Results for longitudinal speed of sound and Debye temperature of crystals that contain tantalum

The longitudinal speed of sound and Debye temperature of 14 crystals that contain tantalum have been calculated with r2SCAN, using VASP 6.6.1. The results are collected in the following table.

| crystal | structure | longitudinal speed of sound (km/s) | elastic Debye temperature (K) |
|---|---|---|---|
| TaFe2W | Heusler | 4.820 | 320 |
| TaB2 | P6/mmm | 6.919 | 643 |
| MgTa2O6 | C2/m | 5.191 | 388 |
| TaNb | CsCl type | 4.572 | 260 |
| Ti3TaC4 | Pm-3m | 8.699 | 793 |
| TaAlFe2 | Heusler | 6.576 | 554 |
| ZrTaCN | P4/mmm | 7.172 | 614 |
| TaHg3 | Cu3Au type | 3.343 | 200 |
| TaAgO3 | cubic perovskite | 6.354 | 482 |
| TaSi2 | P6_422 | 6.668 | 558 |
| HfTaB2 | P4/mmm | 5.723 | 470 |
| TaC | NiAs type | 6.406 | 539 |
| Ta4C3N | Pm-3m | 6.599 | 573 |
| TaW | Fd-3m | 4.495 | 273 |

For Ti3TaC4 a longitudinal speed of sound of 8.699 km/s was obtained, the highest in the set, and for TaHg3 one of 3.343 km/s, the lowest. Crystals with a higher Debye temperature tend to have a higher longitudinal speed of sound as well. An exception is found in TaB2 and ZrTaCN: the Debye temperature of TaB2 is higher (643 K against 614 K), yet its longitudinal speed of sound is lower (6.919 km/s against 7.172 km/s).